For each of 7 crystals that contain bismuth, the table gives heat capacity at 300 K, formation energy and Poisson's ratio. The values come from calculations with PBEsol, carried out in VASP.

```
crystal         structure  isobaric heat capacity at 300 K (J/(K·mol of atoms))  formation energy (eV/atom)  Poisson's ratio
Li3Bi               Fm-3m                                                  23.2                      -0.570             0.19
Ba2Mg4Bi3As            Cm                                                  24.3                      -0.705             0.23
LuNiBi       half-Heusler                                                  24.5                      -0.663             0.25
Tl2Bi2Te3Se            Cm                                                  25.4                      -0.307             0.26
TlBiTeSe             C2/m                                                  25.4                      -0.343             0.27
CaAuBi       half-Heusler                                                  25.0                      -0.739             0.29
YPdBi        half-Heusler                                                  24.6                      -0.975             0.30
```

The table shows a tendency for the heat capacity at 300 K to be higher in crystals whose Poisson's ratio is higher. An exception is YPdBi: its Poisson's ratio is higher than that of Tl2Bi2Te3Se (0.30 against 0.26), but its heat capacity at 300 K is lower (24.6 J/(K·mol of atoms) against 25.4 J/(K·mol of atoms)).